Using HSE06@PBE calculations run in GPAW 26.7.0, the minimum direct gaps were determined for 9 crystals of three elements. The results are shown below. The geometries were taken from an earlier relaxation with PBEsol. The mean atomic mass listed in the table is obtained from the formula, not from the calculations.

| crystal | structure | mean atomic mass (u) | minimum direct gap (eV) |
|---|---|---|---|
| Y3CF5 | P-62m | 41.5 | 2.302 |
| Al2InSb3 | Cm | 89.0 | 1.263 |
| Ag3AsO3 | R3c | 63.8 | 3.270 |
| Al3As2P | Cmc2_1 | 43.6 | 2.712 |
| NaBiO3 | R-3 | 56.0 | 2.739 |
| Na2AgI3 | P-3m1 | 89.1 | 3.592 |
| Zn3P2O8 | P2_1/c | 29.7 | 5.787 |
| K2PdC2 | P-3m1 | 41.7 | 2.333 |
| AlGa5As6 | Cm | 68.8 | 1.337 |

Of the crystals listed, Zn3P2O8 has the largest minimum direct gap (5.787 eV), while the smallest minimum direct gap belongs to Al2InSb3 (1.263 eV). No clear relation between the minimum direct gap and the mean atomic mass is apparent in this table. Taking the 3 crystals that contain oxygen as one group, their mean minimum direct gap comes to 3.932 eV, against 2.256 eV for all other crystals in the table.